Computed longitudinal speed of sound, volume per atom and shear modulus of selected crystals of space group P4/nmm

Values of longitudinal speed of sound, volume per atom and shear modulus were computed with SevenNet-l3i5 in SevenNet for 11 crystals of space group P4/nmm. They are listed below.

| crystal | longitudinal speed of sound (km/s) | volume per atom (Å³) | shear modulus (GPa) |
|---|---|---|---|
| ThBiSe | 3.098 | 28.7 | 17.3 |
| ThAsTe | 3.364 | 27.6 | 23.6 |
| Mg2TeSe | 4.149 | 23.8 | 24.6 |
| ThTeO | 3.553 | 22.0 | 35.5 |
| NiIrGe | 4.770 | 13.5 | 35.6 |
| MnAlSn | 4.301 | 17.1 | 41.1 |
| ThSeO | 4.343 | 19.4 | 47.2 |
| Sc2TaNbRu4 | 5.179 | 16.2 | 50.4 |
| ThSO | 4.829 | 17.9 | 55.9 |
| ThNi2P2 | 5.257 | 15.2 | 57.3 |
| ScHfN2 | 6.640 | 11.6 | 125.1 |

- There is a tendency for the longitudinal speed of sound to be higher in crystals whose shear modulus is higher.
- The trend is broken by ThTeO and Mg2TeSe. With 35.5 GPa, ThTeO has a higher shear modulus than Mg2TeSe with 24.6 GPa, but the longitudinal speed of sound of ThTeO (3.553 km/s) is lower than that of Mg2TeSe (4.149 km/s).
- The mean longitudinal speed of sound is 3.689 km/s for the 3 crystals that contain tellurium and 4.802 km/s for all other crystals in the table.